The following table summarizes the band gaps of 14 crystals that contain lead, as calculated with ABINIT at the PBE level. The atomic positions and cell parameters had been optimized with PBEsol before these calculations were performed. The mean atomic mass was obtained from the formula and not from the calculations. It should be kept in mind that such calculations give no indication of whether every one of these crystals can be synthesized. Some are known only on paper.

| crystal | structure | band gap (eV) | mean atomic mass (u) |
|---|---|---|---|
| PbS | NiAs type | 0.0 | 120 |
| CsPbBr3 | Pnma | 2.9 | 116 |
| Pb4Se3S | Imma | 0.2 | 137 |
| Li2Nb2PbO7 | I4/mmm | 1.6 | 43 |
| Si4Ge5Pb | R3m | 0.0 | 68 |
| HfTiPb2O6 | P4mm | 1.7 | 74 |
| NbPb2SbO6 | Amm2 | 0.4 | 73 |
| CaHf2PbO6 | P4/mmm | 3.3 | 70 |
| CsPbCl3 | Amm2 | 2.2 | 89 |
| CsPbCl3 | Pnma | 3.3 | 89 |
| CaRuPbBiO6 | F-43m | 0.0 | 65 |
| GePbSeS | R3m | 0.2 | 98 |
| Ba3Ta4Pb3S16 | C2/m | 1.8 | 87 |
| VHgPb3P4 | P-43m | 0.0 | 111 |

No clear relation between the mean atomic mass and the band gap is apparent in this table.